### Densities of states near the Fermi level across crystals that contain tantalum

The table lists the densities of states near the Fermi level of 10 crystals that contain tantalum, calculated with LDA in FLEUR. A relaxation with rev-vdW-DF2 provides the crystal structures used here. The mean atomic mass is not a result of the calculations but follows from the formula.

| crystal | structure | mean atomic mass (u) | DOS within 0.2 eV of the Fermi level (states/eV per atom) |
|---|---|---|---|
| TaSeS | R3m | 97.33 | 0.8 |
| TaReSe2S2 | P-6m2 | 98.20 | 0.8 |
| TaMoTe2S2 | P-6m2 | 99.37 | 0.7 |
| Ta2Te | P4/nmm | 163.17 | 0.7 |
| TaFeTe4 | P2/m | 124.53 | 0.6 |
| TaWTe2Se2 | P-6m2 | 129.66 | 0.5 |
| TaSe2 | CdI2 type | 112.96 | 0.5 |
| TaRuTe4 | P2/m | 132.07 | 0.5 |
| TaWSe4 | P-6m2 | 113.45 | 0.4 |
| TaSi3Ge2C2 | P3m1 | 54.31 | 0.2 |

Sorting by the density of states near the Fermi level leaves the mean atomic mass without any clear pattern. Averaged over the 3 crystals that contain sulfur, the density of states near the Fermi level is 0.8 states/eV per atom. The remaining crystals average 0.5 states/eV per atom.